Calculations with LDA in VASP supply the formation energy and lattice parameter a of the 6 crystals of space group P6/mmm that contain cobalt gathered in the following table. The mean atomic mass is given by the chemical formula alone and was not calculated.

| crystal | formation energy (eV/atom) | mean atomic mass (u) | a (Å) |
|---|---|---|---|
| Cs2Co3SN2 | 0.3332 | 63 | 5.895 |
| CdCo | 0.3139 | 86 | 5.002 |
| CoPb | 0.2063 | 133 | 5.327 |
| CoSb | -0.0949 | 90 | 5.256 |
| CoSn | -0.2233 | 89 | 5.178 |
| TaCo6Ge6 | -0.3354 | 75 | 4.925 |

With 5.895 Å, Cs2Co3SN2 has the largest lattice parameter a in the table, and TaCo6Ge6 has the smallest, at 4.925 Å. Broadly, the formation energy and the lattice parameter a move in the same direction: the higher the one, the larger the other, with some exceptions. Against this tendency, CdCo has a higher formation energy than CoSb (0.3139 eV/atom against -0.0949 eV/atom) but a smaller lattice parameter a (5.002 Å against 5.256 Å).